This page collects calculated surface energy and mean nearest-neighbour distance for 12 films with (110) faces. The calculations used PET-OMat-S+D3(BJ) in UPET.

```
crystal,crystal structure,film,surface energy (J/m²),mean nearest-neighbour distance (Å)
Hf2InPt2Sb(110),I-42d,4.5 Å,1.860,2.652
ZnGeP2(110),I-42d,7.8 Å,1.030,2.309
YSc3InN5(110),I4mm,4.6 Å,1.331,2.180
RbCl(110),CsCl type,16.5 Å,0.292,3.394
BAs(110),zinc blende,5.1 Å,1.887,2.036
InAgSe2(110),I-42d,4.3 Å,0.413,2.564
TiO2(110),I4_1/amd,5.4 Å,1.244,1.824
LuPO4(110),I4_1/amd,9.6 Å,1.228,1.663
GaN(110),zinc blende,9.5 Å,2.137,1.916
GaSb(110),zinc blende,17.6 Å,0.664,2.652
In2GeTe(110),I-42d,4.5 Å,0.454,2.717
GaP(110),zinc blende,9.6 Å,1.033,2.344
```

Where the mean nearest-neighbour distance is larger, the surface energy is usually lower. Compare Hf2InPt2Sb(110) (mean nearest-neighbour distance 2.652 Å, surface energy 1.860 J/m²) with ZnGeP2(110) (mean nearest-neighbour distance 2.309 Å, surface energy 1.030 J/m²). Here the crystal with the larger mean nearest-neighbour distance has the higher surface energy.